The table lists the gap between filled and empty levels and maximum atomic spin moment of 13 point defects in crystals that contain oxygen. All values were calculated with AM05 in Quantum ESPRESSO. All structures had first been relaxed with r2SCAN.

```
crystal,crystal structure,defect,gap between filled and empty levels (eV),max. spin moment of an atom (μB)
HfVO4,Pmn2_1,"V-on-Hf antisite, cell of 24 atoms",0.000,0.91
InCuO2,R-3m,"Ni-doped, cell of 28 atoms",0.000,0.88
ZrHf3O8,I-42m,"V-doped, cell of 24 atoms",0.000,0.73
YNbO4,C2/c,"Y vacancy, cell of 23 atoms",0.058,0.52
SrWO4,I4_1/a,12.5% N,0.215,0.51
LaY2Sc3O9,Cm,"Ca-doped, cell of 30 atoms",0.023,0.42
Y2TaNbO8,C2,"H interstitial, cell of 25 atoms",0.092,0.33
NaNO3,R-3c,"Hg-doped, cell of 40 atoms",0.171,0.24
BPO4,I-4,"Hg-doped, cell of 48 atoms",0.271,0.19
PbTiO3,P4mm,25% In,0.000,0.16
ScVO4,I4_1/a,25% Pb,0.000,0.15
CaSnO3,R-3,"Bi-doped, cell of 40 atoms",0.078,0.15
Bi2SeO2,I4/mmm,"Li-doped, cell of 25 atoms",0.000,0.00
```

No clear link between the maximum atomic spin moment and the gap between filled and empty levels can be seen here.